## Results for films that contain germanium: minimum direct gap and electron affinity

The table below lists the minimum direct gap and electron affinity of 10 films that contain germanium. I calculated all values with PBE0@PBE in GPAW. All structures were first relaxed with LDA, and I used them as they were.

| crystal | crystal structure | film | minimum direct gap (eV) | electron affinity (eV) |
|---|---|---|---|---|
| Si3Ge(11-20) | P3m1 | 3.8 Å, H-capped | 4.7 | 2.0 |
| GeSe2(010) | Fdd2 | 21.3 Å | 3.1 | 3.7 |
| Si2GeN4(010) | P2_1/m | 7.4 Å | 3.1 | 3.9 |
| ZnGeAs2(110) | I-42d | 7.9 Å | 2.2 | 4.0 |
| Ge3Se2O4(101) | – | 7 Å, Se at the surface | 2.1 | 4.0 |
| Ge3N4(0001) | P6_3/m | 6.1 Å | 3.2 | 4.2 |
| Ge3S2O4(101) | – | 7 Å, S at the surface | 2.6 | 4.5 |
| GeO2(101) | – | 7 Å, O at the surface | 3.6 | 5.7 |
| HfGeO4(100) | Cmmm | 12.9 Å | 3.8 | 5.7 |
| SiGeO4(100) | Pmn2_1 | 4.1 Å | 2.9 | 6.0 |

Sorting the crystals by minimum direct gap does not bring their electron affinity into any recognisable order. In this table SiGeO4(100) has the largest electron affinity, 6.0 eV, and Si3Ge(11-20) the smallest, 2.0 eV. I average the electron affinity separately: 5.2 eV for the 5 crystals that contain oxygen, and 3.6 eV for the rest.